Here are 6 crystals of space group I4/mmm with their band gaps. The values come from PBE calculations run in Quantum ESPRESSO. These runs start from structures that PBEsol had already relaxed. Mean atomic mass is listed for reference. It follows from the formula.

| crystal | band gap (eV) | mean atomic mass (u) |
|---|---|---|
| Cs2HgO2 | 2.26 | 99.68 |
| Rb2HgO2 | 2.24 | 80.70 |
| K2HgO2 | 2.21 | 62.16 |
| Mg3Cd2O5 | 0.89 | 37.77 |
| Al2Co2Cu | 0.00 | 47.08 |
| LaC2 | 0.00 | 54.31 |

As a rule, though with exceptions, the mean atomic mass is higher where the band gap is larger. This does not hold for Mg3Cd2O5 and LaC2, though: the band gap of Mg3Cd2O5 is larger (0.89 eV compared with 0.00 eV), yet its mean atomic mass is lower than that of LaC2 (37.77 u compared with 54.31 u). The series K2HgO2 2.21 eV, Rb2HgO2 2.24 eV, Cs2HgO2 2.26 eV swaps one element for the next one down the group, and the band gap climbs every time. The 3 crystals that contain mercury have a mean band gap of 2.24 eV, the others one of 0.30 eV.